Density, minimum direct gap and volume per atom in a set of crystals of space group P2_1/c

The table below lists density, minimum direct gap and volume per atom for 8 crystals of space group P2_1/c, calculated with optB88-vdW in CP2K. The mean atomic mass needs no calculation, since it follows from the formula of each crystal.

| crystal | density (g/cm³) | minimum direct gap (eV) | volume per atom (Å³) | mean atomic mass (u) |
|---|---|---|---|---|
| KAuCl4 | 3.8 | 1.06 | 27.4 | 63 |
| PtI2 | 7.4 | 0.87 | 33.4 | 150 |
| RbAuCl4 | 4.0 | 1.03 | 29.2 | 71 |
| TiO2 | 4.5 | 2.26 | 9.8 | 27 |
| OsSbS | 9.8 | 1.14 | 19.4 | 115 |
| AsCl5 | 2.5 | 1.06 | 28.2 | 42 |
| LiH2NO3 | 1.7 | 2.91 | 10.1 | 10 |
| HfO2 | 10.2 | 4.20 | 11.4 | 70 |

The volume per atom is largest for PtI2, with 33.4 Å³, and smallest for TiO2, with 9.8 Å³. There is a tendency for the volume per atom to go down as the minimum direct gap goes up, with some exceptions. For HfO2 and TiO2 the order is different: HfO2 has the larger minimum direct gap (4.20 eV versus 2.26 eV), while its volume per atom (11.4 Å³) is larger than that of TiO2 (9.8 Å³). Taking the 3 crystals that contain oxygen separately, their mean volume per atom comes to 10.4 Å³, while the others average 27.5 Å³.